Each row holds one of 7 crystals of space group P-43m, together with its shear modulus, bulk modulus and maximum zone-centre phonon frequency without LO shift. The values come from LDA calculations run in GPAW.

<table>
<tr><th>crystal</th><th>shear modulus (GPa)</th><th>bulk modulus (GPa)</th><th>max. phonon at Γ, no LO shift (cm⁻¹)</th></tr>
<tr><td>Cu3SbTe4</td><td>22.8</td><td>59</td><td>172.06</td></tr>
<tr><td>Cu3AsSe4</td><td>20.8</td><td>80</td><td>227.86</td></tr>
<tr><td>Na2Zn3Te4</td><td>8.0</td><td>38</td><td>282.49</td></tr>
<tr><td>TiSi3Ge4</td><td>20.8</td><td>77</td><td>371.33</td></tr>
<tr><td>Si7Ge</td><td>61.8</td><td>94</td><td>503.01</td></tr>
<tr><td>Au4BrN</td><td>0.9</td><td>87</td><td>681.39</td></tr>
<tr><td>InB3N4</td><td>160.6</td><td>295</td><td>1018.17</td></tr>
</table>

The highest maximum zone-centre phonon frequency without LO shift in the table belongs to InB3N4, at 1018.17 cm⁻¹, and the lowest to Cu3SbTe4, at 172.06 cm⁻¹. Across the table, a higher maximum zone-centre phonon frequency without LO shift is mostly found in crystals whose bulk modulus is higher. Not every pair follows this. Cu3SbTe4 has a higher bulk modulus than Na2Zn3Te4, 59 GPa against 38 GPa, yet its maximum zone-centre phonon frequency without LO shift is lower: 172.06 cm⁻¹ against 282.49 cm⁻¹.